Table of density of states near the Fermi level and work function for films that contain hafnium

For 10 films that contain hafnium, the table gives the density of states near the Fermi level and work function as calculated with PBEsol in VASP.

\begin{tabular}{lrrrr}
\hline
crystal & crystal structure & film & DOS within 0.2 eV of the Fermi level (states/eV per atom) & work function (eV) \\
\hline
Zr2HfB6(10-11) & – & 13 Å, Hf at the surface & 0.210 & 4.39 \\
Hf3C2N(001) & Immm & 4.8 Å & 0.623 & 3.81 \\
Hf2ZnIn4(100) & – & 10 Å, Zn at the surface & 0.762 & 3.98 \\
ZrHfC2(010) & Pmmn & 9.3 Å & 0.152 & 4.02 \\
HfSi(001) & Pnma & 10.4 Å & 0.627 & 4.09 \\
HfTiC2(110) & P4/mmm & 8.9 Å & 0.176 & 4.16 \\
HfTa2C3(001) & Cmcm & 6.7 Å & 0.232 & 3.41 \\
HfTaIr6(111) & – & 9 Å, Ta at the surface & 1.042 & 5.21 \\
ZrHf2C3(010) & Immm & 9.3 Å & 0.158 & 4.07 \\
Hf3P2(010) & Pnma & 3.6 Å & 0.952 & 3.51 \\
\hline
\end{tabular}

Sorting by work function does not bring the density of states near the Fermi level values into any clear order.